Status of the minimum direct gaps calculations for crystals of space group R-3

The table below lists the minimum direct gaps I have calculated so far for 13 crystals of space group R-3, using revTPSS in VASP 6.6.1. For the structures I used geometries previously relaxed with PBEsol. The mean atomic mass column is taken from the formulas and not from any of the runs.

| crystal | mean atomic mass (u) | minimum direct gap (eV) |
|---|---|---|
| LaCd2SbO6 | 58 | 2.087 |
| Li2TaNbO6 | 38 | 2.965 |
| MgSnO3 | 38 | 3.029 |
| TaHO3 | 46 | 3.117 |
| GaBiO3 | 65 | 3.128 |
| AlBiO3 | 57 | 3.433 |
| Li2NbSbO6 | 32 | 3.439 |
| Ba2LaSbO6 | 63 | 4.370 |
| LiTaO3 | 47 | 4.578 |
| La2ScAlO6 | 45 | 4.617 |
| KTaO3 | 54 | 4.753 |
| NaTaO3 | 50 | 4.851 |
| Li8HfO6 | 22 | 5.737 |

Of the crystals in the table, Li8HfO6 has the largest minimum direct gap (5.737 eV) and LaCd2SbO6 the smallest minimum direct gap (2.087 eV). I see no clear relation between mean atomic mass and minimum direct gap in this table. Down the group, the minimum direct gap goes up and down rather than in one direction: LiTaO3 4.578 eV, NaTaO3 4.851 eV, KTaO3 4.753 eV.